### A comparison of distance to the site's neighbours, change in volume per atom and substitution energy for aluminium-doped crystals

The 7 aluminium-doped crystals in the table below are compared by their distance to the site's neighbours, change in volume per atom and substitution energy, which were computed with MACE at the MACE-MPA-0 level.

```
crystal      crystal structure                      defect  mean distance to neighbours (Å)  change in volume (%)  substitution energy (eV)
HfSi2SnO8                I-4m2  Al-doped, cell of 36 atoms                             1.75                   0.6                     1.307
ZrTiSi2                 Pmc2_1  Al-doped, cell of 32 atoms                             2.69                   0.6                     0.937
Ti3Co3SiGe2                P-6  Al-doped, cell of 27 atoms                             2.56                   0.2                     0.937
Hf2ZnCuSi4               P-4m2  Al-doped, cell of 32 atoms                             2.55                   0.1                    −0.225
GaCo3                 P6_3/mmc  Al-doped, cell of 24 atoms                             2.54                  −0.2                    −0.471
ScGaIn2O6                   R3  Al-doped, cell of 40 atoms                             1.98                  −0.8                    −2.728
MgZnSn2O6                   R3  Al-doped, cell of 40 atoms                             1.98                  −1.6                    −2.183
```

The substitution energy ranges from −2.728 eV for Al-doped ScGaIn2O6, which has the lowest substitution energy, up to 1.307 eV for Al-doped HfSi2SnO8, which has the highest substitution energy. There is a tendency in the table for a larger change in volume per atom to go together with a higher substitution energy, even if not every crystal fits it. One exception can be seen when comparing Al-doped ScGaIn2O6 with Al-doped MgZnSn2O6. Although Al-doped ScGaIn2O6 has the larger change in volume per atom (−0.8 % against −1.6 %), its substitution energy of −2.728 eV is lower than that of Al-doped MgZnSn2O6, which is −2.183 eV. The 4 crystals that contain silicon have a mean substitution energy of 0.739 eV, compared with −1.794 eV for the rest.

All defects considered here are neutral, and their energies refer to atoms exchanged with the pure elements.